**Crystals of two elements and their elastic constant C13, longitudinal speed of sound and density**

Here are 8 crystals of two elements. The columns show elastic constant C13, longitudinal speed of sound and density. These are calculated values. The method is EAM, and the program is LAMMPS.

```
crystal         C13 (GPa)  longitudinal speed of sound (km/s)  density (g/cm³)
TaMo2 (P-3m1)         174                                 5.5           12.669
Ti4W5 (P-3m1)         137                                 5.4           12.358
TaW6 (R-3)            192                                 5.0           18.922
AgW4 (I4/mmm)         207                                 4.9           17.089
CoPd8 (I4/mmm)        180                                 4.9           11.680
CoAg2 (I4/mmm)        113                                 4.4           10.014
TiAg3 (P4/mmm)         90                                 4.0            8.867
Ag4Mo (I4/m)           91                                 3.8           10.184
```

- A higher density mostly goes with a higher elastic constant C13. The link is not strict.
- TaMo2 and CoPd8 break this trend. TaMo2 has the higher density of the two, 12.669 g/cm³ against 11.680 g/cm³. Yet its elastic constant C13 is lower: 174 GPa against 180 GPa.
- AgW4 has the highest elastic constant C13 in the table, at 207 GPa. TiAg3 has the lowest, at 90 GPa.
- Group the crystals by whether they contain tungsten. The 3 that do average 179 GPa in elastic constant C13. The others average 130 GPa.